# Data set on films that contain hydrogen: minimum direct gap, ionisation energy and electron affinity

Listed below are 13 films that contain hydrogen and their minimum direct gap, ionisation energy and electron affinity, each computed in ABINIT with PBEsol.

| crystal | crystal structure | film | minimum direct gap (eV) | ionisation energy (eV) | electron affinity (eV) |
|---|---|---|---|---|---|
| Sr2MgH6(10-10) | – | 9 Å, H at the surface | 1.5 | 2.794 | 1.252 |
| Sr2MgH5I(10-10) | – | 9 Å, I at the surface | 1.8 | 5.022 | 3.193 |
| Sr2MgH5Br(10-10) | – | 9 Å, Br at the surface | 2.0 | 4.488 | 2.466 |
| Sr2MgH5Cl(10-10) | – | 9 Å, Cl at the surface | 2.1 | 3.988 | 1.868 |
| BaPbH2Cl2(100) | – | 9 Å, Pb at the surface | 2.2 | 4.964 | 2.863 |
| RbH(110) | rock salt | 8.4 Å | 2.6 | 3.143 | 0.874 |
| BaH2(001) | Pnma | 15.5 Å | 2.7 | 3.662 | 1.177 |
| AlH3(010) | Pnnm | 3.7 Å | 3.2 | 6.099 | 3.049 |
| CaH2(010) | Pnma | 5.3 Å | 3.2 | 4.311 | 1.152 |
| BaHCl(100) | – | 9 Å, Ba at the surface | 3.5 | 4.807 | 1.302 |
| BaCaH2Cl2(100) | – | 9 Å, Ca at the surface | 3.9 | 5.917 | 2.158 |
| BaSrH2Cl2(100) | – | 9 Å, Sr at the surface | 3.9 | 5.544 | 1.695 |
| AlHO2(010) | Pnma | 5.7 Å | 4.4 | 7.239 | 2.820 |

The smallest electron affinity was calculated for RbH(110), 0.874 eV, whereas Sr2MgH5I(10-10) reaches the largest electron affinity in the set, 3.193 eV. A broad positive relation between electron affinity and ionisation energy is observed: a larger electron affinity mostly goes with a higher ionisation energy. A counterexample is Sr2MgH5I(10-10), whose electron affinity (3.193 eV) is larger than that of AlHO2(010) (2.820 eV) but whose ionisation energy (5.022 eV) is lower than the value for AlHO2(010) (7.239 eV). A further exception is found for Sr2MgH5Br(10-10) and BaSrH2Cl2(100): Sr2MgH5Br(10-10) has the larger electron affinity (2.466 eV against 1.695 eV), yet its ionisation energy is lower than that of BaSrH2Cl2(100) (4.488 eV against 5.544 eV). The electron affinity hardly distinguishes BaPbH2Cl2(100) from AlHO2(010), at 2.863 eV and 2.820 eV, whereas their ionisation energies differ markedly, 4.964 eV against 7.239 eV.